**Films with (010) faces that contain carbon compared by mean nearest-neighbour distance and surface energy**

Here are 8 films with (010) faces that contain carbon, each with its mean nearest-neighbour distance and surface energy as calculated by PBEsol. The calculations were run in the unnamed plane-wave code.

| crystal | crystal structure | film | mean nearest-neighbour distance (Å) | surface energy (J/m²) |
|---|---|---|---|---|
| YCN(010) | C2/m | 9.3 Å | 1.652 | 1.3 |
| Si4C(010) | C2/m | 5.2 Å | 1.960 | 1.3 |
| Ti3NbCN3(010) | Cm | 6.0 Å | 2.011 | 3.1 |
| TiNbCN(010) | C2/m | 6.1 Å | 2.045 | 3.2 |
| Nb2WCN2(010) | Amm2 | 8.8 Å | 2.131 | 3.2 |
| Ta2WCN2(010) | Amm2 | 17.5 Å | 2.169 | 3.6 |
| Ge7C(010) | Cm | 7.6 Å | 2.203 | 0.9 |
| Hf2TiC3(010) | Cmmm | 13.5 Å | 2.207 | 1.9 |

The mean nearest-neighbour distance ranges from 1.652 Å for YCN(010) up to 2.207 Å for Hf2TiC3(010). Among these crystals, no consistent link between the mean nearest-neighbour distance and the surface energy stands out.